Formation energy and minimum direct gap for a set of crystals of space group I-4m2

The formation energy and minimum direct gap given below were computed for 16 crystals of space group I-4m2 at the LDA level, with SIESTA used for all runs.

```
crystal      formation energy (eV/atom)  minimum direct gap (eV)
Si2Ge3Sn                         0.0555                    0.250
Zn5Te3Se2                       -0.3366                    1.041
Mg2CdHg2Te5                     -0.4164                    0.639
Al2GaAs3                        -0.4392                    1.335
Zn5TeSe4                        -0.4894                    1.180
Cd5SeS4                         -0.6671                    0.978
Zn5SeS4                         -0.8141                    2.045
ScGeSe2I                        -0.9007                    0.845
ScSnSe2I                        -0.9857                    0.517
ScPbSe2I                        -1.0214                    1.024
Be5SeS4                         -1.0921                    2.817
Mg5TeSe4                        -1.1662                    2.108
CO2                             -1.3078                    7.966
MgScSe2I                        -1.3777                    1.765
Mg5SeS4                         -1.4795                    2.993
HfSi2SnO8                       -3.0960                    2.757
```

A larger minimum direct gap mostly goes together with a lower formation energy in this table. Exceptions exist, such as Zn5Te3Se2 compared with ScSnSe2I. The minimum direct gap of Zn5Te3Se2 (1.041 eV) is larger than that of ScSnSe2I (0.517 eV), but its formation energy (-0.3366 eV/atom) is higher than -0.9857 eV/atom. Of all entries, Si2Ge3Sn has the highest formation energy, at 0.0555 eV/atom, while HfSi2SnO8 has the lowest formation energy, at -3.0960 eV/atom.